### Band gap and ionisation energy of films with (11-20) faces

For each of 11 films with (11-20) faces, we calculated the band gap and ionisation energy with PBE0@PBE, using GPAW 26.7.0. Before these calculations, all structures were relaxed with a different method, PBEsol.

| crystal | crystal structure | film | band gap (eV) | ionisation energy (eV) |
|---|---|---|---|---|
| MgGeN2(11-20) | P3m1 | 16.0 Å | 2.540 | 5.92 |
| Cd2TeSe(11-20) | P3m1 | 4.4 Å | 3.655 | 6.59 |
| AlInAs2(11-20) | R3m | 6.2 Å | 1.575 | 5.85 |
| MgCdS2(11-20) | P3m1 | 8.2 Å | 4.216 | 7.43 |
| MgGeSe3(11-20) | R3c | 9.9 Å | 2.217 | 5.87 |
| Al2AsP(11-20) | R3m | 5.9 Å | 1.602 | 6.24 |
| MgZnO2(11-20) | R3m | 4.9 Å | 4.539 | 7.33 |
| NaBiTe2(11-20) | R3m | 7.9 Å | 2.212 | 5.71 |
| GaInN2(11-20) | – | 8 Å, In at the surface | 2.374 | 6.50 |
| LiGaS2(11-20) | – | 8 Å, S at the surface | 3.962 | 7.20 |
| MgZnSeS(11-20) | P3m1 | 6.0 Å | 4.478 | 7.17 |

There is a general trend for the band gap and the ionisation energy to rise together, although it does not hold for every crystal. The rule does not hold for every pair. Although MgGeSe3(11-20) has the larger band gap (2.217 eV, compared with 1.602 eV for Al2AsP(11-20)), its ionisation energy of 5.87 eV is lower than the 6.24 eV of Al2AsP(11-20). The 3 crystals that contain sulfur have a mean band gap of 4.219 eV, compared with 2.589 eV for the rest.